None of the numbers below were measured. The defect formation energy, outward shift of the neighbours and maximum shift of a host atom of these 17 point defects in crystals that contain zinc were calculated with PBE in GPAW.

```
crystal	crystal structure	defect	defect formation energy (eV)	mean outward shift of neighbours (Å)	max. shift of a host atom (Å)
MnZnF4	Cmmm	F vacancy (next to 2 Mn and 1 Zn), cell of 23 atoms	4.785	-0.400	0.88
ZnGeP2	I-42d	Zn vacancy, cell of 31 atoms	2.949	-0.157	0.16
CdZnS2	P3m1	Cd vacancy, cell of 35 atoms	3.656	-0.148	0.21
Li2Zn2AsP	R3m	As vacancy, +1.2% biaxial strain in the (0001) plane, cell of 23 atoms	2.513	-0.127	0.41
Zn3SeS2	Cm	S-on-Se antisite, +1.2% biaxial strain in the (11-20) plane, cell of 24 atoms	-0.225	-0.077	0.09
ZnTe	I-4m2	Zn-on-Te antisite, +1.2% biaxial strain in the (001) plane, cell of 32 atoms	4.493	-0.069	0.18
Li2Zn	R3m	Li vacancy (site 2 of 2), cell of 26 atoms	0.553	-0.030	0.08
Mg2ZnO3	P-3m1	Mg-on-Zn antisite, cell of 24 atoms	-2.841	-0.024	0.02
MgZn3O4	Pm-3m	Mg-on-Zn antisite, cell of 32 atoms	-2.825	-0.023	0.02
ZnBe4Cu	F-43m	Cu-on-Zn antisite, cell of 48 atoms	-0.625	-0.021	0.03
ZnCdHgS3	P3m1	Zn vacancy, cell of 23 atoms	3.641	0.028	0.17
ZnGeAs2	I-42d	As vacancy, cell of 31 atoms	1.775	0.045	0.45
ZnSe	wurtzite	Zn-on-Se antisite, cell of 36 atoms	2.862	0.059	0.12
Zn2SeS	P-4m2	Zn-on-S antisite, cell of 32 atoms	4.444	0.121	0.23
ZnCo2S4	spinel	S-on-Co antisite, cell of 28 atoms	3.238	0.128	0.13
MgZnF4	Cmmm	Mg vacancy, −2% biaxial strain in the (001) plane, cell of 23 atoms	11.643	0.133	0.16
ZnO	Immm	Zn vacancy, −1% biaxial strain in the (110) plane, cell of 31 atoms	1.081	0.153	0.16
```

A larger maximum shift of a host atom mostly comes with a higher defect formation energy. The trend does not hold for the As vacancy in ZnGeAs2 and the Mg vacancy in MgZnF4. With 0.45 Å against 0.16 Å, the As vacancy in ZnGeAs2 is the one whose maximum shift of a host atom is larger, but its defect formation energy is lower (1.775 eV against 11.643 eV).

These are neutral defects, and any atom added or removed is exchanged with its pure element.